## Crystals of three elements: calculated minimum direct gaps

We compute the minimum direct gaps of 8 crystals of three elements with BLYP, using SIESTA, and collect the results in the table below. The geometries stem from an earlier relaxation at the PBEsol level. We derive the mean atomic mass from each formula, independently of the calculations.

\begin{tabular}{lrr}
\hline
crystal & mean atomic mass (u) & minimum direct gap (eV) \\
\hline
Sc3Al2N5 (I4/mmm) & 25.89 & 0.381 \\
Sc3Ga2N5 (I4/mmm) & 34.43 & 0.496 \\
AlBiO4 (P-42\_1m) & 49.99 & 0.529 \\
Ge3Sn3N8 (Pm) & 49.01 & 0.811 \\
GaAlAs2 (R3m) & 61.64 & 0.872 \\
TiNiSi (half-Heusler) & 44.88 & 1.334 \\
Al3As2P (I-4m2) & 43.63 & 2.097 \\
Si3Ge3N8 (Pm) & 29.59 & 3.514 \\
\hline
\end{tabular}

No systematic connection between mean atomic mass and minimum direct gap appears in these data. Of all entries, Si3Ge3N8 shows the largest minimum direct gap, at 3.514 eV, while Sc3Al2N5 shows the smallest minimum direct gap, at 0.381 eV.